Using VASP with optB86b-vdW, I calculated the longitudinal speed of sound, elastic constant C12 and density of 7 crystals that contain indium, and these are the values. The mean atomic mass requires no calculation beyond the formula itself.

| crystal | structure | mean atomic mass (u) | longitudinal speed of sound (km/s) | C12 (GPa) | density (g/cm³) |
|---|---|---|---|---|---|
| InSb | zinc blende | 118.3 | 3.4 | 31.46 | 5.5 |
| ScIn3 | Cu3Au type | 97.4 | 3.6 | 44.11 | 7.1 |
| InAs | zinc blende | 94.9 | 3.9 | 40.98 | 5.4 |
| In4PN3 | P-43m | 66.5 | 5.1 | 87.04 | 6.1 |
| InN | zinc blende | 64.4 | 5.4 | 110.09 | 6.8 |
| InN | rock salt | 64.4 | 6.0 | 117.05 | 8.4 |
| Sc2InN3 | P-3m1 | 41.1 | 7.9 | 108.46 | 5.8 |

Most crystals with a higher longitudinal speed of sound also have a higher elastic constant C12. Compared with ScIn3, InAs has a higher longitudinal speed of sound (3.9 km/s against 3.6 km/s) and still an elastic constant C12 that is lower (40.98 GPa against 44.11 GPa). Of all entries, InN (rock salt) shows the highest elastic constant C12, at 117.05 GPa, while the lowest elastic constant C12 belongs to InSb, at 31.46 GPa. The mean elastic constant C12 is 105.66 GPa for the 4 crystals that contain nitrogen and 38.85 GPa for the remaining ones.